Computed values: maximum zone-centre phonon frequency without LO shift and mean nearest-neighbour distance of crystals of space group P6_3/mmc that contain indium

The table covers 10 crystals of space group P6_3/mmc that contain indium. Its columns give the maximum zone-centre phonon frequency without LO shift and mean nearest-neighbour distance, computed with PET-OMat-S in UPET 0.3.1. Unlike the other values, the mean atomic mass is simply worked out from the formula.

| crystal | mean atomic mass (u) | max. phonon at Γ, no LO shift (cm⁻¹) | mean nearest-neighbour distance (Å) |
|---|---|---|---|
| AlInO3 | 37.96 | 743 | 1.96 |
| InCoNi | 77.48 | 250 | 2.53 |
| MnInPt | 121.61 | 195 | 2.73 |
| TiIn3C3 | 61.19 | 683 | 2.27 |
| Li2InPb | 83.97 | 320 | 2.94 |
| ScInS2 | 55.97 | 347 | 2.74 |
| In | 114.82 | 100 | 3.38 |
| ScIn3C3 | 60.78 | 597 | 2.29 |
| YIn3C3 | 67.06 | 550 | 2.34 |
| ScInCu | 74.44 | 253 | 2.78 |

The maximum zone-centre phonon frequency without LO shift ranges from 100 cm⁻¹ for In to 743 cm⁻¹ for AlInO3. Here mean atomic mass and maximum zone-centre phonon frequency without LO shift mostly move in opposite directions. A higher mean atomic mass usually comes with a lower maximum zone-centre phonon frequency without LO shift. TiIn3C3 is an exception. Its mean atomic mass is higher than that of ScInS2 (61.19 u against 55.97 u). Yet its maximum zone-centre phonon frequency without LO shift is higher: 683 cm⁻¹ against 347 cm⁻¹. 3 crystals in the table contain carbon. Their mean maximum zone-centre phonon frequency without LO shift is 610 cm⁻¹. The rest average 315 cm⁻¹.